For 6 crystals of space group C2/m, the minimum direct gaps listed here come from calculations with vdW-DF2, carried out in SIESTA. The structures themselves were not optimized in this step but had already been relaxed with PBEsol. The mean atomic mass shown alongside follows from the formula alone and is not a calculated result.

| crystal | mean atomic mass (u) | minimum direct gap (eV) |
|---|---|---|
| SiGe2SnO8 | 35.0 | 1.7 |
| In2Ge2O7 | 44.3 | 1.8 |
| NaLiY2Se4 | 65.5 | 2.0 |
| ZrSiGe2O8 | 32.7 | 2.1 |
| Al2Ga2SnO8 | 33.9 | 2.8 |
| Mg5ZnO6 | 23.6 | 4.2 |

SiGe2SnO8 has the smallest minimum direct gap in the table (1.7 eV), and Mg5ZnO6 the largest (4.2 eV). As a rule, crystals with a larger minimum direct gap here have a lower mean atomic mass, though the pattern is not without exceptions. NaLiY2Se4 and SiGe2SnO8 go against the tendency: NaLiY2Se4 has the larger minimum direct gap of the two (2.0 eV against 1.7 eV), while its mean atomic mass is higher (65.5 u against 35.0 u). Taken as a group, the 3 crystals that contain germanium reach an average minimum direct gap of 1.9 eV, whereas the rest average 3.0 eV.